# Table of formation energy and Young's modulus for a set of crystals that contain aluminium

This table brings together the formation energy and Young's modulus of 12 crystals that contain aluminium. The numbers come from calculations with PBE+D3 in CP2K.

| crystal | structure | formation energy (eV/atom) | Young's modulus (GPa) |
|---|---|---|---|
| AlAs | zinc blende | -0.4845 | 102.8 |
| Al3Sb2As | I-4m2 | -0.2583 | 83.5 |
| AlH3 | Fd-3m | -0.0219 | 74.9 |
| AlBSbAs | R3m | 0.0312 | 133.7 |
| Al2SbAs | P3m1 | -0.2924 | 85.1 |
| AlBSbN | P-6m2 | 0.3457 | 79.3 |
| AlIn3SbAs3 | P3m1 | -0.2091 | 62.7 |
| AlInBiAs | Pmm2 | -0.1015 | 59.0 |
| AlTlAsP | P3m1 | -0.1418 | 74.2 |
| Al2Ga3Sb3N2 | Imm2 | -0.1268 | 95.7 |
| GaAlAs2 | P4/mmm | -0.1539 | 61.1 |
| Al4SbAsP2 | Pmm2 | -0.4564 | 103.5 |

Sorting by formation energy leaves the Young's modulus without a clear pattern. Among these crystals, AlBSbN has the highest formation energy, at 0.3457 eV/atom, while AlAs has the lowest formation energy, at -0.4845 eV/atom.